# Density of states near the Fermi level and Fermi velocity calculated for crystals of two elements

For 15 crystals of two elements, the density of states near the Fermi level and Fermi velocity were obtained from LDA calculations carried out in FLEUR, and the results are compiled below. The geometries used here were obtained from an earlier relaxation with PBE+D3(BJ). The mean atomic mass column is determined by the formula of each crystal, not by the calculations.

```
crystal	DOS within 0.2 eV of the Fermi level (states/eV per atom)	mean atomic mass (u)	mean Fermi velocity (×10⁵ m/s)
CuSe (P4/nmm)	0.67	71	4.8
AuSe (C2/m)	0.19	138	5.2
TaTe2 (R-3m)	0.65	145	4.9
TaS2 (R-3m)	0.49	82	5.3
Ca2P (R-3m)	0.71	37	2.7
NiSe (P4/nmm)	1.04	69	3.2
TaO2 (R-3m)	0.71	71	3.2
CuS (P4/nmm)	0.85	48	3.6
VS2 (R-3m)	0.70	38	3.3
GaS (rock salt)	0.41	51	8.9
Al2Cu (I4/mmm)	0.35	39	11.4
NbSe2 (CdI2 type)	0.55	84	5.2
FeS (P4/nmm)	0.53	44	3.1
GaN (WC type)	0.29	42	4.9
FeSe2 (CdI2 type)	1.07	71	2.1
```

With 1.07 states/eV per atom, the density of states near the Fermi level of FeSe2 is the highest in the set. The lowest density of states near the Fermi level, 0.19 states/eV per atom, is calculated for AuSe. A broad inverse correlation between density of states near the Fermi level and Fermi velocity is observed, with a higher density of states near the Fermi level mostly going together with a lower Fermi velocity. One counterexample is found in CuS, whose density of states near the Fermi level is higher than that of FeS (0.85 states/eV per atom against 0.53 states/eV per atom) while its Fermi velocity is higher (3.6 ×10⁵ m/s against 3.1 ×10⁵ m/s).